This table covers 6 crystals of three elements. Listed are band gap and effective electron mass, calculated at the WC level with GPAW. Structural relaxation was done separately, with PBE, before these runs. The mean atomic mass is not a calculated result. It follows from the formula.

```
crystal   structure  mean atomic mass (u)  band gap (eV)  electron mass (mₑ)
Cs3NbO8       I-42m                  51.6           2.80                 1.9
HfGeO4         P2/c                  52.5           3.10                 0.5
Si3SnO8          C2                  27.6           3.44                 0.8
YAlO3            Cc                  32.8           3.81                 0.5
Na2Si2O5       Ccc2                  20.2           4.41                 0.5
MgSiO3          R3c                  20.1           5.05                 0.4
```

Of all entries, Cs3NbO8 shows the largest effective electron mass and MgSiO3 the smallest: 1.9 mₑ against 0.4 mₑ. Effective electron mass and band gap tend to move in opposite directions: where effective electron mass is larger, band gap is usually smaller. Si3SnO8 and HfGeO4 do not fit this pattern. Effective electron mass is larger for Si3SnO8 (0.8 mₑ against 0.5 mₑ), while its band gap is larger (3.44 eV against 3.10 eV).